# A table of density, maximum zone-centre phonon frequency without LO shift and shear modulus for crystals that contain nitrogen

Calculations with PET-MAD-S 1.6 in UPET provide the density, maximum zone-centre phonon frequency without LO shift and shear modulus of the 7 crystals that contain nitrogen gathered in the table below.

| crystal | density (g/cm³) | max. phonon at Γ, no LO shift (cm⁻¹) | shear modulus (GPa) |
|---|---|---|---|
| YAl2InN4 (P2/m) | 6.009 | 686.1 | 128 |
| Ge2SnN4 (Imma) | 6.885 | 800.6 | 143 |
| Ti2NbN3 (I4/mmm) | 6.399 | 566.0 | 121 |
| Zr4Al2CN (P-3m1) | 5.469 | 586.1 | 97 |
| Hf2Nb2C3N (R3m) | 10.543 | 663.1 | 162 |
| Zr5TiN6 (C2/m) | 6.910 | 525.6 | 133 |
| Nb3Mo3C2N4 (P-3m1) | 8.355 | 584.8 | 160 |

A tendency can be seen between the two properties, in that a higher shear modulus usually comes with a higher density. A departure from this tendency is seen for YAl2InN4 and Ti2NbN3. Of the two, YAl2InN4 has the higher shear modulus, 128 GPa compared with 121 GPa, whereas its density, 6.009 g/cm³, is lower than the 6.399 g/cm³ of Ti2NbN3. With respect to shear modulus, Hf2Nb2C3N and Nb3Mo3C2N4 are almost alike, at 162 GPa and 160 GPa, yet the density is 10.543 g/cm³ for the one and 8.355 g/cm³ for the other. A mean density of 8.432 g/cm³ is found for the 3 crystals that contain niobium, and of 6.318 g/cm³ for the rest. The highest density in the table belongs to Hf2Nb2C3N and the lowest to Zr4Al2CN, the two values being 10.543 g/cm³ and 5.469 g/cm³. A calculation of this kind cannot decide whether a crystal can be made, and some of the crystals here exist only on paper.